# Maximum shift of a host atom and outward shift of the neighbours of point defects in crystals that contain zirconium from calculation

Using UPET, we computed the maximum shift of a host atom and outward shift of the neighbours of 10 point defects in crystals that contain zirconium at the PET-MAD-S 1.6 level. The results are listed in the table.

```
crystal,crystal structure,defect,max. shift of a host atom (Å),mean outward shift of neighbours (Å)
ZrVSi,P4/nmm,"V vacancy, cell of 23 atoms",0.02,-0.02
ZrHfCN,R-3m,"C-on-N antisite (next to 6 Hf), cell of 32 atoms",0.03,-0.02
ZrTiNbN3,I4mm,"N vacancy (next to 1 Nb, 4 Ti and 1 Zr), −1% biaxial strain in the (001) plane, cell of 29 atoms",0.05,0.02
ZrN,NiAs type,"N vacancy, cell of 35 atoms",0.07,0.03
ZrTi3Si4,Pm,"Zr-on-Ti antisite (site 2 of 3), cell of 32 atoms",0.07,0.05
Zr3HfNb2N6,P-6m2,"Zr vacancy (site 1 of 2), cell of 47 atoms",0.08,0.07
Zr2InC,P6_3/mmc,"Zr vacancy, cell of 31 atoms",0.14,0.14
ZrTaCN,P3m1,"Ta vacancy, cell of 35 atoms",0.16,0.12
Zr2CuSe4,spinel,"Zr vacancy, cell of 27 atoms",0.17,0.01
ZrNbF6,Fm-3m,"Zr vacancy, cell of 31 atoms",0.25,0.25
```

For the majority of entries, a crystal whose maximum shift of a host atom is larger than that of another also has a larger outward shift of the neighbours. This trend is not without exceptions. The Zr vacancy in Zr2CuSe4 has a larger maximum shift of a host atom than the Zr-on-Ti antisite in ZrTi3Si4 (0.17 Å against 0.07 Å), yet its outward shift of the neighbours is smaller (0.01 Å against 0.05 Å).